### Minimum direct gap and electron affinity of films with (110) faces from calculation

In a series of VASP calculations with r2SCAN, the minimum direct gap and electron affinity were determined for 8 films with (110) faces, and the table summarizes the outcome.

| crystal | crystal structure | film | minimum direct gap (eV) | electron affinity (eV) |
|---|---|---|---|---|
| AgBr(110) | rock salt | 14.0 Å | 1.341 | 4.435 |
| AlP(110) | zinc blende | 15.5 Å | 1.969 | 4.378 |
| AlSb(110) | zinc blende | 17.6 Å | 1.547 | 4.121 |
| GaAs(110) | zinc blende | 8.0 Å | 1.653 | 3.916 |
| Si(110) | Ia-3 | 7.0 Å, H-capped | 1.359 | 3.489 |
| CaC2(110) | I4/mmm | 8.1 Å | 2.358 | 3.231 |
| Cs2YAgF6(110) | Fm-3m | 6.6 Å | 3.722 | 2.780 |
| LiCl(110) | rock salt | 9.0 Å | 5.798 | 1.135 |

Crystals with a larger minimum direct gap tend to have a smaller electron affinity, although the trend is not strict. Not all crystals follow the trend, as AlP(110) and Si(110) show. The minimum direct gap is larger for AlP(110) (1.969 eV versus 1.359 eV), but the electron affinity of AlP(110), 4.378 eV, is larger than that of Si(110), 3.489 eV. The electron affinity spans a range from 1.135 eV for LiCl(110) up to 4.435 eV for AgBr(110).